# Table of maximum instantaneous d-shell moment, Sommerfeld coefficient, maximum lasting d-shell moment and quasiparticle mass enhancement for crystals that contain tungsten

This section reports maximum instantaneous d-shell moment, Sommerfeld coefficient, maximum lasting d-shell moment and quasiparticle mass enhancement of 15 crystals that contain tungsten, computed with PBEsol+DMFT in w2dynamics. The input structures were relaxed with PBEsol prior to this work. The DMFT results are for the paramagnetic state at 600 K.

```
crystal    structure  max. instantaneous moment of a d shell (μB)  Sommerfeld coefficient γ (mJ/(K²·mol of atoms))  max. lasting moment of a d shell (μB)  mass enhancement
TiTaWC3         Imm2                                         1.51                                              0.8                                   0.09               1.0
RuWMoO8           Cm                                         1.58                                              0.8                                   0.33               1.2
VW3CN3          P3m1                                         1.72                                              1.0                                   0.12               1.0
ZrWMoN3         Imm2                                         1.69                                              1.2                                   0.16               1.1
TiAl10W         P312                                         1.69                                              1.3                                   0.41               1.2
WMo        CsCl type                                         1.71                                              1.5                                   0.07               1.1
RuWN2           P3m1                                         1.57                                              1.7                                   0.10               1.1
TiAl5AgW2       Fmm2                                         1.65                                              1.8                                   0.23               1.1
VW3N4           P3m1                                         1.74                                              2.3                                   0.40               1.2
CoW             Pmma                                         1.46                                              2.4                                   0.17               1.2
RuW             Pmma                                         1.52                                              2.5                                   0.06               1.1
CrPt2W5        P-4m2                                         2.18                                              3.3                                   0.89               1.3
VWO4          Pmn2_1                                         1.98                                              3.7                                   1.43               2.8
Cr2PtW          Ama2                                         2.17                                              5.4                                   0.73               1.6
Cr3Pt2W3         R32                                         2.12                                              5.4                                   0.74               1.6
```

At the upper end of the maximum lasting d-shell moment range is VWO4 with 1.43 μB. At the lower end is RuW with 0.06 μB. Crystals with a larger quasiparticle mass enhancement tend to have a larger maximum lasting d-shell moment as well, though not in every case.

The tendency does not hold for RuW compared with VW3CN3. With a larger quasiparticle mass enhancement (1.1, against 1.0 for VW3CN3), RuW has a smaller maximum lasting d-shell moment, 0.06 μB against 0.12 μB. The 3 crystals that contain platinum have a mean maximum lasting d-shell moment of 0.79 μB. For the others the mean is 0.30 μB.